**Calculated maximum gap near the Fermi level and defect formation energy for point defects in crystals that contain oxygen**

This brief collects calculated values of maximum gap near the Fermi level and defect formation energy for 18 point defects in crystals that contain oxygen. All calculations were done with PBEsol in Quantum ESPRESSO 7.5.

```
crystal     crystal structure                                                                               defect  max. gap near the Fermi level (eV)  defect formation energy (eV)
Mg3ZnO4                  Pmm2  O vacancy (site 2 of 4), +0.75% biaxial strain in the (010) plane, cell of 31 atoms                                 1.6                          5.06
Mg2ZnO3                 P-3m1             H interstitial, +3% biaxial strain in the (0001) plane, cell of 25 atoms                                 2.4                          2.55
TaSbO5                   Amm2                                                    Li interstitial, cell of 29 atoms                                 1.3                         -2.51
Ba2ZrTiO6               Fm-3m                                                  Ti-on-Zr antisite, cell of 40 atoms                                 2.4                          0.86
NaLiNb2O6                  R3                                                  Li-on-Na antisite, cell of 40 atoms                                 3.2                         -0.27
ZrHfO4                   P2_1                                                  Hf-on-Zr antisite, cell of 24 atoms                                 4.1                         -0.35
La2O3                   P-3m1                                                    Cu interstitial, cell of 31 atoms                                 2.0                          4.20
MgO                  wurtzite                                                    Cu interstitial, cell of 37 atoms                                 2.1                          5.26
LaP3O9                 C222_1                                            O vacancy (site 4 of 5), cell of 25 atoms                                 4.2                          4.38
Mg4SiGeO8                P3m1                                            O vacancy (site 3 of 4), cell of 27 atoms                                 3.3                          4.08
LaYTa2O8                   P2                                    La-on-Ta antisite (site 2 of 2), cell of 24 atoms                                 4.1                          4.88
ScInO3                    R3m                                            O vacancy (site 1 of 3), cell of 34 atoms                                 1.6                          6.30
ZrTi2Pb3O9               Cmm2                                                  Zr-on-Ti antisite, cell of 30 atoms                                 2.2                         -0.53
WO3                 ReO3 type                                                     O interstitial, cell of 33 atoms                                 0.5                          6.41
TaInO4                   P2/c                                                  Ta-on-In antisite, cell of 24 atoms                                 3.3                         -0.54
YAl3O6                     R3                                           Al vacancy (site 2 of 3), cell of 39 atoms                                 4.7                         11.41
AlInCu2O4                P2/m                                           Cu vacancy (site 1 of 2), cell of 31 atoms                                 1.4                          0.90
HfO2                 P4_2/mnm                                                          O vacancy, cell of 23 atoms                                 2.5                          1.65
```

The largest maximum gap near the Fermi level in the table belongs to the Al vacancy in YAl3O6, at 4.7 eV, and the smallest to the O interstitial in WO3, at 0.5 eV. The defect formation energy does not follow the maximum gap near the Fermi level in any clear way across this set.

The defects are neutral, and their energies are for atoms exchanged with the pure elements.